### Crystals that contain nitrogen: longitudinal speed of sound, Debye temperature and formation energy

The table that follows gathers 12 crystals that contain nitrogen together with their longitudinal speed of sound, Debye temperature and formation energy. The values are not measured but calculated, with SevenNet-l3i5 as implemented in SevenNet.

```
crystal              longitudinal speed of sound (km/s)  elastic Debye temperature (K)  formation energy (eV/atom)
Co4N (Pm-3m)                                        5.8                            372                      0.0257
TiIn2Co5N2 (I4/mmm)                                 5.9                            377                     −0.2253
TiTa2Nb2N5 (C2/m)                                   5.9                            394                     −1.1181
Hf3TiN4 (Pm-3m)                                     6.1                            483                     −1.7717
Ga6PN5 (Cm)                                         6.4                            491                     −0.3218
GaN (zinc blende)                                   7.1                            567                     −0.5065
CrMo3N4 (P-3m1)                                     7.1                            406                     −0.4626
Sc4AlGaN6 (Cm)                                      7.5                            548                     −1.4469
ScN (zinc blende)                                   7.9                            508                     −1.6511
TiNbVN3 (Imm2)                                      8.3                            618                     −1.2371
YSc2AlN4 (P2/m)                                     8.5                            683                     −1.5352
Ti4C3N (Pm-3m)                                      9.7                            884                     −1.1670
```

The longitudinal speed of sound ranges from 5.8 km/s for Co4N to 9.7 km/s for Ti4C3N. A higher Debye temperature goes, in most cases, with a higher longitudinal speed of sound. A counterexample: GaN (Debye temperature 567 K, longitudinal speed of sound 7.1 km/s) and ScN (Debye temperature 508 K, longitudinal speed of sound 7.9 km/s). The Debye temperature of GaN is higher, yet its longitudinal speed of sound is lower. Some of these crystals exist only on paper, and calculations of this kind cannot settle whether all of them can be made.